## Band gap, ionisation energy and electron affinity for films with (110) faces

These are my RPBE results from GPAW for 11 films with (110) faces, listing the band gap, ionisation energy and electron affinity of each. Before these calculations, the geometries had already been relaxed with PBE.

\begin{tabular}{lrrrrr}
\hline
crystal & crystal structure & film & band gap (eV) & ionisation energy (eV) & electron affinity (eV) \\
\hline
SiCO4(110) & C222\_1 & 9.0 Å & 4.89 & 8.433 & 3.54 \\
SiGeO4(110) & C222\_1 & 15.2 Å & 4.24 & 7.846 & 3.61 \\
ZrTiO4(110) & Pmc2\_1 & 3.6 Å & 3.54 & 7.121 & 3.58 \\
BN(110) & zinc blende & 6.4 Å & 2.27 & 6.411 & 4.14 \\
ZnS(110) & zinc blende & 7.7 Å & 2.55 & 6.064 & 3.52 \\
HgSe(110) & zinc blende & 11.1 Å & 0.40 & 5.193 & 4.79 \\
CsKF2(110) & P4/mmm & 5.8 Å & 4.13 & 5.015 & 0.88 \\
SiC(110) & zinc blende & 9.3 Å, H-capped & 2.10 & 4.943 & 2.84 \\
NaAgO(110) & half-Heusler & 4.0 Å & 0.74 & 4.586 & 3.84 \\
SiSn(110) & zinc blende & 10.7 Å, H-capped & 1.11 & 4.421 & 3.31 \\
SnPbTe2(110) & P4/mmm & 13.0 Å & 0.76 & 4.163 & 3.41 \\
\hline
\end{tabular}

I get the largest band gap for SiCO4(110), 4.89 eV, and the smallest band gap for HgSe(110), 0.40 eV. Crystals with a higher ionisation energy mostly have a larger band gap as well, though not in every case. I'd point to BN(110) and CsKF2(110) as one exception. The ionisation energy is 6.411 eV for BN(110) and 5.015 eV for CsKF2(110), while the band gap is 2.27 eV for BN(110) and 4.13 eV for CsKF2(110), so the band gap of BN(110) is smaller despite its higher ionisation energy. Averaged over the 4 crystals that contain oxygen, the band gap is 3.35 eV. For the rest it is 1.90 eV. CsKF2(110) and SiC(110) have nearly the same ionisation energy (5.015 eV and 4.943 eV), but their band gap differs clearly: 4.13 eV against 2.10 eV.